For 11 crystals of space group P-62m that contain silver, the lattice parameter a and formation energy were calculated with PBE using GPAW, and the results are collected below. The mean atomic mass in the table is not a calculated result. It follows directly from the formula.

| crystal | a (Å) | formation energy (eV/atom) | mean atomic mass (u) |
|---|---|---|---|
| K5AgS3 | 8.58 | -0.8258 | 44.39 |
| NaScAg2P2 | 6.78 | -0.5617 | 57.61 |
| K5AgSe3 | 8.95 | -0.8601 | 60.03 |
| NaScAg2As2 | 6.98 | -0.5353 | 72.26 |
| LiAg2 | 7.76 | -0.1792 | 74.23 |
| CaAgAs | 7.26 | -0.7844 | 74.29 |
| Rb5AgSe3 | 9.29 | -0.8416 | 85.79 |
| GaAg2 | 7.81 | -0.0635 | 95.15 |
| Cs5AgS3 | 9.27 | -0.8261 | 96.51 |
| Cs5AgSe3 | 9.63 | -0.8731 | 112.15 |
| Tl5AgSe3 | 8.81 | -0.2075 | 151.85 |

The lattice parameter a ranges from 6.78 Å for NaScAg2P2 up to 9.63 Å for Cs5AgSe3. As a rule, the lattice parameter a goes down as the formation energy goes up, though not in every case.

GaAg2 and NaScAg2P2 go against this: GaAg2 has a formation energy of -0.0635 eV/atom and NaScAg2P2 one of -0.5617 eV/atom, but the lattice parameter a is 7.81 Å for GaAg2 and 6.78 Å for NaScAg2P2, so that of GaAg2 is larger. Tl5AgSe3 and CaAgAs are a further exception. Tl5AgSe3 has the higher formation energy (-0.2075 eV/atom against -0.7844 eV/atom), yet its lattice parameter a is larger (8.81 Å against 7.26 Å). In the series K5AgSe3 8.95 Å, Rb5AgSe3 9.29 Å, Cs5AgSe3 9.63 Å, only one element changes, moving down its group, and the lattice parameter a goes up at every step. Averaged over the 4 crystals that contain selenium, the lattice parameter a is 9.17 Å. For the rest it is 7.78 Å.